The table covers 11 crystals of space group P4/mmm that contain rhodium. Its columns give the Poisson's ratio, linear thermal expansion coefficient at 300 K, transverse speed of sound and mean nearest-neighbour distance. Every value comes from a calculation with PET-OMAD-S in UPET.

| crystal | Poisson's ratio | linear thermal expansion at 300 K (×10⁻⁶/K) | transverse speed of sound (km/s) | mean nearest-neighbour distance (Å) |
|---|---|---|---|---|
| Sc2AgRh | 0.34 | 13 | 2.42 | 2.835 |
| CuRh | 0.35 | 15 | 2.55 | 2.607 |
| TaRh2Ir | 0.25 | 7 | 3.20 | 2.726 |
| Al2NiRh | 0.32 | 12 | 3.17 | 2.535 |
| ScAlRh2 | 0.30 | 9 | 3.13 | 2.663 |
| NbRh | 0.34 | 11 | 2.67 | 2.770 |
| RhIr | 0.23 | 6 | 3.49 | 2.689 |
| TaRh | 0.35 | 10 | 2.30 | 2.766 |
| PdRh | 0.32 | 11 | 2.87 | 2.703 |
| AlCuRh2 | 0.32 | 11 | 2.91 | 2.549 |
| PtRh | 0.30 | 9 | 2.70 | 2.717 |

Crystals with a higher Poisson's ratio mostly have a lower transverse speed of sound. Check Al2NiRh and PtRh for yourself. Al2NiRh has the higher Poisson's ratio (0.32, against 0.30 for PtRh), yet its transverse speed of sound (3.17 km/s) is higher than that of PtRh (2.70 km/s). RhIr has the highest transverse speed of sound in the table, at 3.49 km/s. TaRh has the lowest, at 2.30 km/s.